I calculated the refractive index, longitudinal speed of sound and birefringence of 10 crystals that contain oxygen with LDA, using VASP 6.6.1, and put the results in the table below.

\begin{tabular}{lrrr}
\hline
crystal & long-wavelength refractive index & longitudinal speed of sound (km/s) & birefringence, extraordinary less ordinary index \\
\hline
SnPbBi2O6 (R3) & 2.6 & 3.4 & -0.104 \\
BaTiO3 (cubic perovskite) & 2.6 & 7.5 & 0.000 \\
AlCuO2 (R-3m) & 2.4 & 7.7 & -0.355 \\
BaSn2PbO6 (P4/mmm) & 2.3 & 6.0 & -0.022 \\
Sr2HfTiO6 (P4mm) & 2.2 & 6.8 & -0.065 \\
CaZrO3 (P3m1) & 2.2 & 6.7 & -0.067 \\
LaLuO3 (P3m1) & 2.2 & 4.8 & -0.030 \\
LuTaO4 (I-4m2) & 2.1 & 5.5 & -0.102 \\
Hf2SiSnO8 (I-4m2) & 2.1 & 6.5 & 0.129 \\
SrCaO2 (R-3m) & 2.0 & 6.8 & 0.002 \\
\hline
\end{tabular}

As far as I can tell, the birefringence doesn't follow the longitudinal speed of sound here, in either direction. I get the highest longitudinal speed of sound for AlCuO2, 7.7 km/s, and the lowest longitudinal speed of sound for SnPbBi2O6, 3.4 km/s. Taking only the 3 crystals that contain tin, the average longitudinal speed of sound is 5.3 km/s. The remaining crystals average 6.5 km/s.